Effective hole mass and minimum direct gap for a set of crystals of two elements

The table lists the effective hole mass and minimum direct gap of 11 crystals of two elements. All values were calculated with LDA in GPAW. Relaxation of the structures was done earlier, with PBE+D3(BJ).

| crystal | structure | hole mass (mₑ) | minimum direct gap (eV) |
|---|---|---|---|
| BeCl2 | Ibam | 3.080 | 6.430 |
| BeBr2 | Ibam | 2.631 | 5.108 |
| BiI3 | P-31m | 1.252 | 2.061 |
| CdCl2 | Ibam | 1.095 | 2.787 |
| HgS | P3_221 | 1.013 | 1.213 |
| MoSe2 | R3m | 0.888 | 1.522 |
| Sb2Te3 | Pnma | 0.868 | 0.365 |
| MgI2 | CdI2 type | 0.777 | 3.465 |
| HfS3 | P2_1/m | 0.656 | 0.977 |
| PbI2 | CdI2 type | 0.581 | 2.005 |
| GaSe | P6_3/mmc | 0.170 | 0.632 |

The largest value of the minimum direct gap is 6.430 eV, for BeCl2. The smallest is 0.365 eV, for Sb2Te3. Crystals with a larger minimum direct gap mostly have a larger effective hole mass. MgI2 is an exception. Its minimum direct gap is larger than that of HgS (3.465 eV against 1.213 eV). But its effective hole mass is smaller: 0.777 mₑ against 1.013 mₑ.